Calculated effective electron mass and band gap of crystals of space group I4/mcm

For 7 crystals of space group I4/mcm, the effective electron mass and band gap were calculated in VASP at the SCAN level and are listed in the table.

| crystal | electron mass (mₑ) | band gap (eV) |
|---|---|---|
| KHF2 | 0.57 | 7.98 |
| CsHF2 | 0.51 | 7.27 |
| ScAlO3 | 1.17 | 3.21 |
| AlBiO3 | 0.23 | 1.86 |
| NaAlTe2 | 0.31 | 1.74 |
| AlInO3 | 0.25 | 1.32 |
| AlGaO3 | 0.21 | 1.03 |

The band gap and the effective electron mass tend to rise together: where the band gap is larger, the effective electron mass is usually larger. KHF2 goes against this tendency. Its band gap is larger than that of ScAlO3 (7.98 eV against 3.21 eV), yet its effective electron mass is smaller (0.57 mₑ against 1.17 mₑ). KHF2 has the largest band gap, at 7.98 eV. AlGaO3 has the smallest, at 1.03 eV.